Calculated minimum direct gaps of crystals of four elements

Listed below are 9 crystals of four elements together with their minimum direct gaps, as calculated with HISS+SOC using the unnamed code. The crystal structures used in these calculations had previously been relaxed with r2SCAN. The mean atomic mass follows from the chemical formula, so it does not depend on the calculations.

| crystal | structure | mean atomic mass (u) | minimum direct gap (eV) |
|---|---|---|---|
| ZnBeGe2N4 | I-4 | 34.46 | 4.7 |
| Mg2GaCuSe4 | I-42m | 62.22 | 2.6 |
| ZnGaCuSe3 | Cm | 72.59 | 1.6 |
| Mg2BeCd2Te5 | R3m | 92.04 | 2.3 |
| ZnGaAuSe3 | Cm | 94.83 | 0.8 |
| In2AgAsSe2 | I-4m2 | 95.06 | 0.8 |
| Cd2Ge2Sb3P | C2 | 95.79 | 0.5 |
| Ag2HgGeSe4 | I-42m | 100.61 | 0.7 |
| Mg2Cd2HgTe5 | R3m | 111.20 | 1.3 |

Among these crystals, ZnBeGe2N4 has the largest minimum direct gap, at 4.7 eV, and Cd2Ge2Sb3P the smallest, at 0.5 eV. In general, a larger minimum direct gap goes with a lower mean atomic mass, although the trend is not strict. Mg2Cd2HgTe5 and Cd2Ge2Sb3P run against this tendency. Mg2Cd2HgTe5 has the larger minimum direct gap of the two (1.3 eV and 0.5 eV), while its mean atomic mass is higher (111.20 u and 95.79 u).